### Table of defect formation energy and maximum shift of a host atom for point defects in crystals that contain hafnium

The table below lists the defect formation energy and maximum shift of a host atom of 7 point defects in crystals that contain hafnium, all calculated with MACE-MPA-0 in MACE 0.3.16.

```
crystal,crystal structure,defect,defect formation energy (eV),max. shift of a host atom (Å)
HfTi2MoC4,P2/m,"Hf-on-Mo antisite, cell of 32 atoms",-1.8,0.050
ZrHfSO3,Pmm2,"Zr interstitial, cell of 25 atoms",0.0,0.548
HfNb3O8,R-3m,"Nb vacancy (site 2 of 2), cell of 35 atoms",0.2,0.300
Hf6Al2CN,C2/m,"Al vacancy, cell of 29 atoms",2.5,0.077
Hf3TaSi8,C222,"Hf vacancy (next to 2 Hf, 10 Si and 2 Ta), cell of 23 atoms",3.4,0.223
HfTa3C4,R-3m,"C interstitial, +3% biaxial strain in the (111) plane, cell of 33 atoms",3.8,0.351
ZrHf3O8,I-42m,"O vacancy (next to 1 Hf and 1 Zr), cell of 23 atoms",5.8,0.210
```

The Zr interstitial in ZrHfSO3 has the largest maximum shift of a host atom in the table, at 0.548 Å, and the Hf-on-Mo antisite in HfTi2MoC4 the smallest, at 0.050 Å. Sorting the crystals by defect formation energy does not bring any clear order to their maximum shifts of a host atom. On average, the maximum shift of a host atom is 0.353 Å for the 3 crystals that contain oxygen and 0.175 Å for the others. The defect energies are for neutral defects, with atoms exchanged with the pure elements.